Gathered in the table are 6 crystals that contain potassium, together with their band gaps as calculated with SIESTA 5.4.2 using PBEsol. Structural relaxation preceded the calculations and was performed with PBE. Only the mean atomic mass is independent of the calculations, being determined by the formula alone. Calculations with PBEsol usually underestimate band gaps relative to measurement.

```
crystal	mean atomic mass (u)	band gap (eV)
KCo2Hg9 (P6/mmm)	163.52	0.000
KBiO2 (R-3m)	70.02	0.828
K2SnBr6 (Fm-3m)	75.15	1.067
Cs3K3ZnSe4 (P6_3mc)	81.57	1.641
KSbO3 (R-3)	41.77	2.552
KBrO3 (R3m)	33.40	3.827
```

The band gap spans the range from 0.000 eV for KCo2Hg9 to 3.827 eV for KBrO3. Taken together, the entries show the band gap falling as the mean atomic mass grows in most cases, so that a higher mean atomic mass mostly goes with a smaller band gap. A counterexample is provided by Cs3K3ZnSe4, whose mean atomic mass is higher than that of KBiO2 (81.57 u against 70.02 u) while its band gap is larger (1.641 eV against 0.828 eV).